### Crystals of space group Pm-3: calculated lattice parameter a and longitudinal speed of sound

The lattice parameter a and longitudinal speed of sound given here for 10 crystals of space group Pm-3 were obtained by calculation, with SevenNet-0 as the method and SevenNet 0.13.0 as the code.

| crystal | a (Å) | longitudinal speed of sound (km/s) |
|---|---|---|
| V6SiSn | 4.837 | 6.0 |
| V6GeSn | 4.868 | 5.6 |
| V6AlSn | 4.890 | 5.6 |
| V6SnSb | 4.952 | 5.3 |
| AlPtMo6 | 5.001 | 5.9 |
| Nb6CoRh | 5.139 | 5.5 |
| Nb6GaPt | 5.206 | 5.0 |
| Nb6AlIn | 5.282 | 5.3 |
| Nb6GaPb | 5.286 | 5.0 |
| Nb6BiSb | 5.352 | 4.8 |

In general, a higher longitudinal speed of sound goes along with a smaller lattice parameter a in these crystals, with some exceptions. One exception is AlPtMo6 compared with V6GeSn. Although the longitudinal speed of sound of AlPtMo6 is higher, at 5.9 km/s against 5.6 km/s, its lattice parameter a of 5.001 Å is larger than the 4.868 Å of V6GeSn. If the crystals that contain niobium are taken separately, their 5 values of longitudinal speed of sound average 5.1 km/s, whereas the others average 5.7 km/s. The highest longitudinal speed of sound in this set belongs to V6SiSn (6.0 km/s), and the lowest longitudinal speed of sound belongs to Nb6BiSb (4.8 km/s).